Crystals that contain selenium compared by formation energy, mean nearest-neighbour distance and density

For 7 crystals that contain selenium, the formation energy, mean nearest-neighbour distance and density were computed at the PBEsol level with VASP 6.6.1. The table gives the results.

```
crystal             formation energy (eV/atom)  mean nearest-neighbour distance (Å)  density (g/cm³)
ZrSeO (I-4m2)                            −1.67                                2.284              5.2
CuSe2 (Pnnm)                             −0.12                                2.417              6.5
Mg5SeS4 (I-4m2)                          −1.37                                2.461              2.4
Cd5TeSe3S (Pm)                           −0.52                                2.619              5.6
In6Se7 (P2_1/m)                          −0.48                                2.721              6.3
Mg3SnTe2Se2 (Pmmm)                       −0.80                                2.859              5.1
SnPb3Te2Se2 (Pmmm)                       −0.39                                3.109              7.8
```

The table shows a tendency for the density to rise along with the formation energy. CuSe2 and SnPb3Te2Se2 go against this tendency. CuSe2 has the higher formation energy (−0.12 eV/atom against −0.39 eV/atom), yet its density, 6.5 g/cm³, is lower than that of SnPb3Te2Se2, 7.8 g/cm³. The formation energy is highest for CuSe2 at −0.12 eV/atom and lowest for ZrSeO at −1.67 eV/atom.